Computed minimum optical phonon frequency and density for crystals of space group P3m1

Using Quantum ESPRESSO 7.5 at the PBEsol level, the minimum optical phonon frequency and density were worked out for 8 crystals of space group P3m1, as the table shows.

```
crystal,min. optical phonon at Γ (cm⁻¹),density (g/cm³)
Ga3InN4,76.3,6.4
MgSnN2,125.2,5.0
MgCd2Te3,26.2,5.1
LaScO3,132.8,5.7
Ca2BiI,46.6,4.4
LiScS2,164.7,2.5
AlB5N6,154.0,3.5
ZnBeHgTe3,23.4,6.5
```

Broadly, the crystals with the higher minimum optical phonon frequencies were those with the lower densities. One exception was LaScO3 compared with Ca2BiI. Its minimum optical phonon frequency was higher, at 132.8 cm⁻¹ versus 46.6 cm⁻¹, but its density, at 5.7 g/cm³, was higher than the 4.4 g/cm³ of Ca2BiI. Ga3InN4 and MgCd2Te3 likewise went against the trend. With 76.3 cm⁻¹, Ga3InN4 had a higher minimum optical phonon frequency than MgCd2Te3 with 26.2 cm⁻¹, while the density of Ga3InN4, 6.4 g/cm³, was higher than that of MgCd2Te3, 5.1 g/cm³. The density ranged from 2.5 g/cm³ for LiScS2 to 6.5 g/cm³ for ZnBeHgTe3.